For 6 films that contain silicon the table gives surface energy relative to the bulk and H2 and minimum direct gap. The numbers were calculated with LDA, run in GPAW 26.7.0.

| crystal | crystal structure | film | surface energy against bulk and H2 (J/m²) | minimum direct gap (eV) |
|---|---|---|---|---|
| SiC(110) | zinc blende | 6.1 Å, H-capped | -0.2 | 2.37 |
| SiGeSn2(11-20) | R3m | 6.3 Å, H-capped | 0.1 | 1.24 |
| Si3Ge(11-20) | P3m1 | 7.7 Å, H-capped | 0.2 | 1.95 |
| SiGe2(100) | Pmn2_1 | 5.9 Å, H-capped | 0.2 | 1.41 |
| SiGe2Sn(11-20) | P3m1 | 8.2 Å, H-capped | 0.2 | 1.42 |
| SiGe4(100) | C2/m | 5.7 Å, H-capped | 0.3 | 1.61 |

Plot surface energy relative to the bulk and H2 against minimum direct gap for this set and you get a scatter without an obvious trend. SiGe4(100) has the highest surface energy relative to the bulk and H2 in the table, 0.3 J/m², while SiC(110) has the lowest, -0.2 J/m².